## Substitution energy, change in volume per atom and distance to the site's neighbours for a set of zirconium-doped crystals

The following table covers 9 zirconium-doped crystals. The substitution energy, change in volume per atom and distance to the site's neighbours given there were calculated in UPET with PET-OMat-S.

| crystal | crystal structure | defect | substitution energy (eV) | change in volume (%) | mean distance to neighbours (Å) |
|---|---|---|---|---|---|
| Ti2WMoSi4 | Pmm2 | Zr-doped, cell of 32 atoms | 0.43 | 1.6 | 2.85 |
| Hf3TiC4 | Cmmm | Zr-doped, cell of 32 atoms | -0.27 | 1.5 | 2.32 |
| TiTa3C4 | Pm-3m | Zr-doped, cell of 32 atoms | 0.11 | 1.3 | 2.29 |
| Ta | bcc | Zr-doped, cell of 32 atoms | 0.52 | 0.7 | 2.93 |
| InN | rock salt | Zr-doped, cell of 32 atoms | -3.93 | 0.3 | 2.29 |
| HfTi3C3N | R3m | Zr-doped, cell of 32 atoms | 0.27 | 0.2 | 2.26 |
| Hf5TiN6 | P-3m1 | Zr-doped, cell of 48 atoms | 0.02 | 0.2 | 2.28 |
| PbSe | rock salt | Zr-doped, cell of 32 atoms | -0.74 | -1.3 | 2.79 |
| ThCr2Si2 | I4/mmm | Zr-doped, cell of 25 atoms | 0.45 | -2.7 | 3.17 |

Across these crystals, the substitution energy and the change in volume per atom vary without any clear relation to each other. Averaged over the 5 crystals that contain titanium, the change in volume per atom is 1.0 %. For the remaining crystals it is -0.8 %.